Each row is one of 13 crystals of space group R3m that contain selenium. The columns give formation energy and band gap. Every value was calculated with PBEsol, using Quantum ESPRESSO.

| crystal | formation energy (eV/atom) | band gap (eV) |
|---|---|---|
| ZnCd3Se2S2 | -0.5958 | 0.50 |
| Hg5SeS4 | -0.1767 | 0.00 |
| ZnCuSe2 | -0.3558 | 0.00 |
| Zn3Hg2Se3S2 | -0.4690 | 0.00 |
| Hg2SeS | -0.1797 | 0.00 |
| KCrSe2 | -0.7913 | 0.82 |
| NiSe | -0.3260 | 0.00 |
| Hg5TeSe2S2 | -0.1492 | 0.00 |
| Mg3Hg2SeS4 | -0.8996 | 0.18 |
| Hg4PbTe4Se | -0.1098 | 0.00 |
| CdHgSeS | -0.3710 | 0.00 |
| AlAuTeSe | -0.2460 | 0.00 |
| ZnHg7Te5Se3 | -0.1641 | 0.00 |

- The formation energy and the band gap tend to move in opposite directions. Crystals with a higher formation energy mostly have a smaller band gap.
- The trend fails for ZnCd3Se2S2 and Mg3Hg2SeS4. By formation energy, ZnCd3Se2S2 is ahead: -0.5958 eV/atom against -0.8996 eV/atom. By band gap, the result is larger for ZnCd3Se2S2: 0.50 eV against 0.18 eV.
- The highest formation energy belongs to Hg4PbTe4Se, at -0.1098 eV/atom. The lowest belongs to Mg3Hg2SeS4, at -0.8996 eV/atom.